### Crystals of space group P-3m1: calculated c-axis product of resistivity and mean free path and Drude plasma energy

The c-axis product of resistivity and mean free path and Drude plasma energy given below for 17 crystals of space group P-3m1 come from calculations with PBEsol in GPAW.

```
crystal	c-axis product of resistivity and mean free path (×10⁻¹⁶ Ω m²)	Drude plasma energy (eV)
Nb2W	5.60	7.85
WMo2	6.51	8.13
Ta2MoC3	8.33	6.28
TaW2	8.44	7.36
TiTa2C3	8.53	6.66
AlNi	8.99	5.13
ZrTa2C3	9.88	6.27
TiAl2	10.05	5.44
HfTa2C3	10.92	6.19
Ti2VC3	11.22	4.08
LaSi2Ge2	14.20	5.57
LaCd2Ge2	14.30	4.73
Al3Fe2Ni	14.52	4.00
Na2Li	14.54	5.78
HfTaN2	18.77	5.41
Hf2TiC3	23.01	3.59
SrAl2Ge2	177.94	1.76
```

The Drude plasma energy is highest for WMo2 (8.13 eV) and lowest for SrAl2Ge2 (1.76 eV). The Drude plasma energy tends to run against the c-axis product of resistivity and mean free path, being lower for most crystals whose c-axis product of resistivity and mean free path is larger.

Na2Li and AlNi run against this tendency. Although the c-axis product of resistivity and mean free path of Na2Li is larger, 14.54 ×10⁻¹⁶ Ω m² as against 8.99 ×10⁻¹⁶ Ω m², its Drude plasma energy (5.78 eV) is higher than that of AlNi (5.13 eV). HfTaN2 and Ti2VC3 also go against the tendency: HfTaN2 has the larger c-axis product of resistivity and mean free path (18.77 ×10⁻¹⁶ Ω m² against 11.22 ×10⁻¹⁶ Ω m²), yet its Drude plasma energy is higher than that of Ti2VC3 (5.41 eV against 4.08 eV). Averaged over the 3 crystals that contain tungsten, the Drude plasma energy is 7.78 eV, whereas the remaining crystals average 5.06 eV. Going down the group in the series TiTa2C3 6.66 eV, ZrTa2C3 6.27 eV, HfTa2C3 6.19 eV, the Drude plasma energy falls at every step.